## Results for films with (10-10) faces: ionisation energy, electron affinity and band gap

Calculations with HSE06, run in VASP, provide the ionisation energy, electron affinity and band gap of the 13 films with (10-10) faces below. Before these calculations, a relaxation with r2SCAN fixed the crystal structures.

| crystal | crystal structure | film | ionisation energy (eV) | electron affinity (eV) | band gap (eV) |
|---|---|---|---|---|---|
| BN(10-10) | wurtzite | 6.6 Å | 6.482 | 0.9 | 5.6 |
| SiC(10-10) | wurtzite | 10.7 Å, H-capped | 5.562 | 1.8 | 3.7 |
| Cs2ScCoBr6(10-10) | P-3m1 | 6.6 Å | 4.051 | 2.0 | 2.1 |
| AlAs(10-10) | wurtzite | 3.5 Å | 6.156 | 2.8 | 3.3 |
| ScAl2GaO6(10-10) | P-3m1 | 8.2 Å | 7.218 | 3.2 | 4.1 |
| KSnAs(10-10) | P6_3mc | 3.6 Å | 4.580 | 3.4 | 1.1 |
| InSb(10-10) | wurtzite | 8.0 Å | 4.956 | 3.7 | 1.3 |
| GaSb(10-10) | wurtzite | 14.9 Å | 4.800 | 3.8 | 1.0 |
| CdS(10-10) | wurtzite | 10.7 Å | 6.548 | 4.1 | 2.5 |
| MgTe(10-10) | NiAs type | 14.5 Å | 6.121 | 4.2 | 1.9 |
| CdCN2(10-10) | R-3m | 6.1 Å | 5.903 | 4.3 | 1.6 |
| CdSe(10-10) | wurtzite | 15.2 Å | 6.247 | 4.3 | 1.9 |
| InN(10-10) | wurtzite | 12.3 Å | 5.667 | 4.8 | 0.9 |

A larger electron affinity generally goes along with a smaller band gap in this table, although the trend is not strict. Compared with KSnAs(10-10), MgTe(10-10) has a larger electron affinity (4.2 eV against 3.4 eV) and still a band gap that is larger (1.9 eV against 1.1 eV). At 5.6 eV, the band gap of BN(10-10) is the largest in the table. The smallest band gap belongs to InN(10-10), with 0.9 eV.